Mean nearest-neighbour distance, density and band gap for a set of crystals that contain selenium

Below you will find 8 crystals that contain selenium with their mean nearest-neighbour distance, density and band gap, all of them computed with OFR2 in VASP 6.6.1.

| crystal | mean nearest-neighbour distance (Å) | density (g/cm³) | band gap (eV) |
|---|---|---|---|
| PdTeSe (P3m1) | 2.60 | 7.97 | 0.00 |
| HgSe (rock salt) | 2.85 | 10.06 | 0.00 |
| MgSe (rock salt) | 2.71 | 4.31 | 2.12 |
| Pb2SeS (P4/mmm) | 3.01 | 8.01 | 0.31 |
| NiTeSe (P3m1) | 2.46 | 7.42 | 0.00 |
| SiSe2 (I-42d) | 2.29 | 4.02 | 2.48 |
| Cd2TeSe (P-4m2) | 2.69 | 5.76 | 0.69 |
| Mg2Zn2CdSe5 (I-4m2) | 2.50 | 4.60 | 1.67 |

If you separate the 3 crystals that contain tellurium from the others, the mean band gap comes to 0.23 eV for them and 1.32 eV for the rest. Looking down the columns, the crystals with the higher density usually have the smaller band gap. This does not hold for Pb2SeS and NiTeSe. Although Pb2SeS has a higher density, 8.01 g/cm³ against 7.42 g/cm³, its band gap of 0.31 eV is larger than the 0.00 eV of NiTeSe.